### Volume per atom and density of crystals of two elements

Calculated volume per atom and density for 6 crystals of two elements (PBE, VASP). Mean atomic mass comes straight from the formula, not from the calculations.

| crystal | structure | mean atomic mass (u) | volume per atom (Å³) | density (g/cm³) |
|---|---|---|---|---|
| Bi2S | P-3m1 | 150.0 | 30.53 | 8.2 |
| Zn3Bi2 | P4/mmm | 122.8 | 24.31 | 8.4 |
| MoSb2 | fluorite | 113.2 | 23.93 | 7.9 |
| ZrNb3 | Cu3Au type | 92.5 | 19.55 | 7.9 |
| Ge3N | P6_3/mcm | 58.0 | 16.41 | 5.9 |
| RuSi3 | Fm-3m | 46.3 | 13.63 | 5.6 |

Ranking the crystals by mean atomic mass gives precisely the ranking by volume per atom, with no crystal out of place.